Consider the following 10 crystals of space group Amm2. Their density and volume per atom were calculated using SevenNet 0.13.0 at the SevenNet-l3i5 level, and the results are given in the table. The mean atomic mass column is obtained from the formula alone, not from the computed results.

| crystal | density (g/cm³) | volume per atom (Å³) | mean atomic mass (u) |
|---|---|---|---|
| ZrHf3N2 | 11.5 | 15.76 | 109 |
| Zn3GaNi3Sb | 8.3 | 14.10 | 70 |
| ScPb2BiO6 | 8.3 | 15.37 | 76 |
| MnFe6Co | 8.2 | 11.39 | 56 |
| HfTiNbVSi8 | 5.6 | 14.78 | 50 |
| Ca2TiSnO6 | 4.4 | 12.95 | 34 |
| KHf2AlS5O | 4.3 | 22.91 | 60 |
| CrMoTeO9 | 4.2 | 13.82 | 35 |
| KScZr2O6 | 4.1 | 14.62 | 36 |
| Na2LiS3 | 2.0 | 21.16 | 25 |

In this table there is no clear relation between the volume per atom and the mean atomic mass. The volume per atom is largest for KHf2AlS5O (22.91 Å³) and smallest for MnFe6Co (11.39 Å³).